Mean nearest-neighbour distance, net spin moment per atom and density across a set of crystals of space group Pmm2

Using CP2K 2026.2 with LDA, the mean nearest-neighbour distance, net spin moment per atom and density were calculated for 8 crystals of space group Pmm2. The table below shows what came out. Unlike the other columns, the mean atomic mass needs no calculation of this kind. We can work it out from the formula alone.

```
crystal     mean atomic mass (u)  mean nearest-neighbour distance (Å)  net moment per atom (μB)  density (g/cm³)
Cr4S3Br4O                   53.3                                2.306                     1.000              4.4
Cr4S3I4O                    69.0                                2.378                     1.000              5.0
CrGaS2Br2                   57.6                                2.414                     0.500              4.4
NaTiSeS                     45.5                                2.431                     0.239              3.0
Cr2PIBr2                    70.3                                2.455                     1.000              5.0
Cr2SbIBr2                   85.4                                2.552                     1.099              5.6
VBiAs2Br2                   94.9                                2.553                     0.004              6.2
CaMgMn2Bi4                 126.3                                2.972                     0.002              8.5
```

There is a tendency in the table: where the density is higher, the mean atomic mass is usually higher as well. It is a tendency, not a strict law, so some crystals may not follow it. The 4 crystals that contain sulfur have a mean density of 4.2 g/cm³, while the rest have a mean of 6.3 g/cm³. Calculations like these cannot show whether all of the crystals can be made, and some of them have so far existed only on paper.